### Calculated change in volume per atom and maximum gap near the Fermi level of strontium-doped crystals

What follows are 7 strontium-doped crystals with their change in volume per atom and maximum gap near the Fermi level. Every value comes from our own PBEsol calculations in VASP 6.6.1.

| crystal | crystal structure | defect | change in volume (%) | max. gap near the Fermi level (eV) |
|---|---|---|---|---|
| K2NiO2 | I4/mmm | Sr-doped, −1% biaxial strain in the (001) plane, cell of 25 atoms | -1.009 | 0.56 |
| Rb2Ca2SbAs | P4mm | Sr-doped, +1.5% biaxial strain in the (001) plane, cell of 24 atoms | -0.649 | 1.08 |
| La2TaNbO8 | C2 | Sr-doped, cell of 24 atoms | 0.685 | 3.73 |
| CaClF | P4/nmm | Sr-doped, cell of 24 atoms | 2.075 | 5.53 |
| LuYO3 | P-3m1 | Sr-doped, cell of 30 atoms | 2.958 | 4.29 |
| MgO | rock salt | Sr-doped, cell of 54 atoms | 3.415 | 4.37 |
| AlN | rock salt | Sr-doped, cell of 54 atoms | 4.151 | 4.36 |

No crystal in the table has a maximum gap near the Fermi level above that of Sr-doped CaClF (5.53 eV) or below that of Sr-doped K2NiO2 (0.56 eV). There is a rough trend in the table: a larger change in volume per atom mostly comes with a larger maximum gap near the Fermi level. Take Sr-doped AlN (change in volume per atom 4.151 %, maximum gap near the Fermi level 4.36 eV) and Sr-doped CaClF (change in volume per atom 2.075 %, maximum gap near the Fermi level 5.53 eV). The first has the larger change in volume per atom, but its maximum gap near the Fermi level is smaller, which goes against the trend.